The table below lists the elastic constant C13 and density of 10 crystals of space group P-3m1, all calculated with MACE-MPA-0 in MACE.

| crystal | C13 (GPa) | density (g/cm³) |
|---|---|---|
| Cu5Pt | 92.9 | 11.0 |
| Ta2NbSiC2 | 140.9 | 10.6 |
| HfMo2CN2 | 192.6 | 10.4 |
| ScAu2BiO4 | 83.7 | 9.1 |
| Zr2HfCN2 | 161.4 | 9.0 |
| Fe5Pd | 67.0 | 8.4 |
| TiAl2Ru3 | 139.6 | 8.0 |
| ZnPb2S3 | 48.2 | 6.8 |
| VCrAs2 | 83.7 | 6.6 |
| Sr2CaTe3 | 22.9 | 4.6 |

Looking at the density, the two ends of the range are Cu5Pt at 11.0 g/cm³ and Sr2CaTe3 at 4.6 g/cm³. In most cases a higher density goes with a higher elastic constant C13. One exception concerns Cu5Pt and Zr2HfCN2. The density is higher for Cu5Pt (11.0 g/cm³) than for Zr2HfCN2 (9.0 g/cm³), while the elastic constant C13 of Cu5Pt, at 92.9 GPa, is lower than that of Zr2HfCN2, at 161.4 GPa. For the 3 crystals that contain carbon, the average density comes to 10.0 g/cm³, against 7.8 g/cm³ for the remaining crystals. Although the density of ScAu2BiO4 (9.1 g/cm³) is very close to that of Zr2HfCN2 (9.0 g/cm³), the elastic constant C13 is quite different: 83.7 GPa against 161.4 GPa.